This table collects our PBE results for the gap between filled and empty levels and outward shift of the neighbours of 13 point defects in crystals that contain hafnium. We run all calculations in VASP.

| crystal | crystal structure | defect | gap between filled and empty levels (eV) | mean outward shift of neighbours (Å) |
|---|---|---|---|---|
| SrHfSb2Te2 | P4mm | Hf-on-Sb antisite, cell of 24 atoms | 0.000 | 0.0 |
| ZrHf3O8 | Pmm2 | Hf vacancy (site 1 of 2), cell of 23 atoms | 0.000 | 0.2 |
| Zr3HfO8 | I-42m | Zr vacancy (site 1 of 2), cell of 23 atoms | 0.000 | 0.2 |
| HfPtSi | Pnma | Pt-on-Si antisite, cell of 24 atoms | 0.000 | 0.0 |
| MgHfTa2O8 | P2 | Ta vacancy (site 1 of 2), cell of 23 atoms | 0.000 | 0.2 |
| HfTeSe | – | Hf vacancy, sheet, cell of 35 atoms | 0.035 | 0.2 |
| Hf3Ge3N8 | Imm2 | Ge-on-Hf antisite (4-fold site), cell of 28 atoms | 0.403 | −0.1 |
| HfTiPb2O6 | P4mm | O vacancy (next to 1 Hf and 1 Ti), cell of 29 atoms | 0.848 | 0.1 |
| ZrHfPtS6 | – | Hf-on-Pt antisite, sheet, cell of 36 atoms | 1.136 | 0.1 |
| Hf4Si2GeSnO16 | P-4m2 | O vacancy (site 1 of 4), cell of 23 atoms | 1.507 | −0.2 |
| Hf2SiGeO8 | I-4 | O vacancy (next to 1 Si), cell of 23 atoms | 2.341 | −0.2 |
| ZrHf2TiO8 | I-4 | Ti-on-Hf antisite (4-fold site), cell of 24 atoms | 3.096 | −0.2 |
| ZrHfO4 | P2_1 | Hf-on-Zr antisite, cell of 24 atoms | 3.777 | 0.0 |

We split the table into the 8 crystals that contain oxygen and the others. The mean gap between filled and empty levels is 1.446 eV for the first group and 0.315 eV for the second. As a tendency, the table pairs a larger outward shift of the neighbours with a smaller gap between filled and empty levels. The Hf vacancy in HfTeSe and the Hf-on-Sb antisite in SrHfSb2Te2 go against this tendency. The outward shift of the neighbours of the Hf vacancy in HfTeSe is larger (0.2 Å against 0.0 Å), yet its gap between filled and empty levels is larger (0.035 eV against 0.000 eV).